## Mean nearest-neighbour distance and density of crystals of space group I4/mmm that contain oxygen

For 14 crystals of space group I4/mmm that contain oxygen, the mean nearest-neighbour distance and density below were computed with rigid-ion Morse using LAMMPS. The mean atomic mass follows directly from the formula.

```
crystal     mean nearest-neighbour distance (Å)  density (g/cm³)  mean atomic mass (u)
Nd2NiO4                                    2.13              7.2                 58.74
MgZn4O5                                    2.08              6.6                 36.58
BaSrZrSnO6                                 2.23              6.2                 53.09
Ba3Zr2O7                                   2.27              6.1                 58.87
Zr3TiO8                                    2.18              5.8                 37.46
CaZn2O3                                    2.08              5.5                 36.47
Sr3Fe2O6                                   2.10              5.1                 42.78
Mg3Zn2O5                                   2.09              5.0                 28.37
Sr3Al2O6                                   2.03              4.8                 37.53
Ca2SnO4                                    2.08              4.6                 37.55
Mg3ZnO4                                    2.10              4.5                 25.29
Ca2GeO4                                    2.00              4.4                 30.97
Ca2SiO4                                    1.98              3.7                 24.61
GeO2                                       1.72              2.7                 34.88
```

The largest mean nearest-neighbour distance belongs to Ba3Zr2O7 (2.27 Å), the smallest to GeO2 (1.72 Å). Broadly, density and mean nearest-neighbour distance rise together, so a higher density usually means a larger mean nearest-neighbour distance. MgZn4O5 goes against this: its density is higher than that of Sr3Fe2O6 (6.6 g/cm³ against 5.1 g/cm³), yet its mean nearest-neighbour distance is smaller (2.08 Å against 2.10 Å).